The table below lists the ionisation energy and band gap of 8 films that contain germanium, calculated with PBEsol in GPAW with local orbitals. Before these calculations, the structures were relaxed with a different method, r2SCAN.

```
crystal            crystal structure             film  ionisation energy (eV)  band gap (eV)
Ge2BiSbTe5(010)                   Cm            6.1 Å                   4.536          0.916
MgGeP2(110)                    I-42d            4.1 Å                   5.686          1.381
SiGe(100)                       Ama2  7.8 Å, H-capped                   4.440          1.158
Ge5C(11-20)                     P3m1            3.8 Å                   4.637          0.404
GeSn(10-10)                 wurtzite  3.7 Å, H-capped                   4.701          1.409
Ge6TeSe5(010)                     Cm           17.8 Å                   4.784          0.635
GeSn2Te2Se(11-20)               P3m1            6.4 Å                   4.734          0.694
CdGeP2(110)                    I-42d            8.1 Å                   5.353          0.937
```

Of the crystals listed, MgGeP2(110) has the highest ionisation energy, at 5.686 eV, while SiGe(100) has the lowest, at 4.440 eV. The ionisation energy and the band gap vary largely independently of each other in these data. For GeSn(10-10) the ionisation energy is 4.701 eV, and for GeSn2Te2Se(11-20) it is 4.734 eV, so the two are close. Their band gaps, however, are 1.409 eV and 0.694 eV.